## Distance to the site's neighbours and change in volume per atom across a set of point defects in crystals that contain tin

The table lists 7 point defects in crystals that contain tin together with their distance to the site's neighbours and change in volume per atom, as calculated with SG4 in VASP 6.6.1.

| crystal | crystal structure | defect | mean distance to neighbours (Å) | change in volume (%) |
|---|---|---|---|---|
| ZnSnP2 | I-42d | Pd-doped, cell of 32 atoms | 2.31 | -2.24 |
| Cu2HgSnS4 | I-42m | Al-doped, cell of 32 atoms | 2.27 | -1.87 |
| CuSn | NiAs type | Ga-doped, cell of 32 atoms | 2.60 | -1.31 |
| ZnHgSn2Sb4 | I-4 | In-doped, cell of 32 atoms | 2.81 | -0.34 |
| CdAg2SnSe2S2 | Fmm2 | As-doped, cell of 32 atoms | 2.56 | 0.38 |
| Ca3SnO | Pm-3m | 25% Bi | 3.43 | 0.40 |
| CuAgHgSnTe4 | I-4 | Mg-doped, cell of 40 atoms | 2.78 | 1.90 |

At the top end of the distance to the site's neighbours column is Ca3SnO with 25% Bi (3.43 Å), and at the bottom end is Al-doped Cu2HgSnS4 (2.27 Å). Where the distance to the site's neighbours is larger, the change in volume per atom is usually larger too. The trend does not hold for Pd-doped ZnSnP2 compared with Al-doped Cu2HgSnS4. With 2.31 Å against 2.27 Å, Pd-doped ZnSnP2 has the larger distance to the site's neighbours, but its change in volume per atom of -2.24 % is smaller than that of Al-doped Cu2HgSnS4, which is -1.87 %. The distance to the site's neighbours barely separates In-doped ZnHgSn2Sb4 from Mg-doped CuAgHgSnTe4, at 2.81 Å and 2.78 Å, while the change in volume per atom does, at -0.34 % and 1.90 %.